Minimum direct gaps of crystals of three elements

We calculated the minimum direct gaps of 14 crystals of three elements with HSE06@PBE in GPAW, and the results are listed below. Before these calculations, all structures were relaxed with r2SCAN. The mean atomic mass is not a result of the calculations. It follows directly from the formula.

```json
[
  {"crystal": "SrCaO2", "structure": "P4/mmm", "mean atomic mass (u)": 39.92, "minimum direct gap (eV)": 5.2},
  {"crystal": "CaGeO3", "structure": "R-3c", "mean atomic mass (u)": 32.14, "minimum direct gap (eV)": 4.7},
  {"crystal": "TaNbO5", "structure": "Pm", "mean atomic mass (u)": 50.55, "minimum direct gap (eV)": 4.3},
  {"crystal": "HfSnO4", "structure": "Pmn2_1", "mean atomic mass (u)": 60.20, "minimum direct gap (eV)": 4.1},
  {"crystal": "MgZnO2", "structure": "R3m", "mean atomic mass (u)": 30.42, "minimum direct gap (eV)": 3.5},
  {"crystal": "MgCdO2", "structure": "R-3m", "mean atomic mass (u)": 42.18, "minimum direct gap (eV)": 3.4},
  {"crystal": "Na2HgS2", "structure": "I4/mmm", "mean atomic mass (u)": 62.14, "minimum direct gap (eV)": 2.8},
  {"crystal": "Al2B3As5", "structure": "C2", "mean atomic mass (u)": 46.10, "minimum direct gap (eV)": 2.3},
  {"crystal": "Ga5InN6", "structure": "P3m1", "mean atomic mass (u)": 45.62, "minimum direct gap (eV)": 1.9},
  {"crystal": "Zn2TeSe", "structure": "Pm", "mean atomic mass (u)": 84.33, "minimum direct gap (eV)": 1.9},
  {"crystal": "Al2InAs3", "structure": "Imm2", "mean atomic mass (u)": 65.59, "minimum direct gap (eV)": 1.8},
  {"crystal": "Cs2SnAs2", "structure": "Ibam", "mean atomic mass (u)": 106.87, "minimum direct gap (eV)": 1.8},
  {"crystal": "Ta2Nb4S15", "structure": "Cm", "mean atomic mass (u)": 57.83, "minimum direct gap (eV)": 1.4},
  {"crystal": "TlAg3Se2", "structure": "C2/m", "mean atomic mass (u)": 114.32, "minimum direct gap (eV)": 1.2}
]
```

A larger minimum direct gap mostly goes with a lower mean atomic mass in this table, although the trend is not strict. Not every crystal fits, though. HfSnO4 has a larger minimum direct gap than Ga5InN6 (4.1 eV against 1.9 eV), yet a higher mean atomic mass (60.20 u against 45.62 u). Of all the crystals in the table, SrCaO2 has the largest minimum direct gap at 5.2 eV, while TlAg3Se2 has the smallest minimum direct gap at 1.2 eV. If we split the table, the 6 crystals that contain oxygen come to a mean minimum direct gap of 4.2 eV, against 1.9 eV for all others.